Let us work through a set of 9 platinum-doped crystals. Their change in volume per atom and density of states near the Fermi level were calculated with the unnamed code at the HSE06 level and are listed below.

| crystal | crystal structure | defect | change in volume (%) | DOS within 0.4 eV of the Fermi level (states/eV per atom) |
|---|---|---|---|---|
| AuSn | NiAs type | Pt-doped, cell of 32 atoms | −0.71 | 0.29 |
| W | bcc | Pt-doped, cell of 32 atoms | −0.02 | 0.37 |
| In7Pd3 | Im-3m | Pt-doped, cell of 40 atoms | −0.01 | 0.19 |
| Ir3W | P6_3/mmc | Pt-doped, cell of 24 atoms | 0.32 | 0.45 |
| WSi2 | I4/mmm | Pt-doped, cell of 48 atoms | 0.49 | 0.09 |
| AlRu | CsCl type | Pt-doped, cell of 32 atoms | 0.76 | 0.55 |
| MnNi3 | Cu3Au type | Pt-doped, cell of 32 atoms | 1.71 | 0.37 |
| HfN | rock salt | Pt-doped, cell of 32 atoms | 1.85 | 0.24 |
| Ni2Si3 | P6_3/mmc | Pt-doped, cell of 30 atoms | 2.01 | 0.21 |

Of all the crystals listed, Pt-doped AlRu has the highest density of states near the Fermi level, 0.55 states/eV per atom, while Pt-doped WSi2 has the lowest, 0.09 states/eV per atom. If we sort the crystals by change in volume per atom, the density of states near the Fermi level values come out in no recognisable order.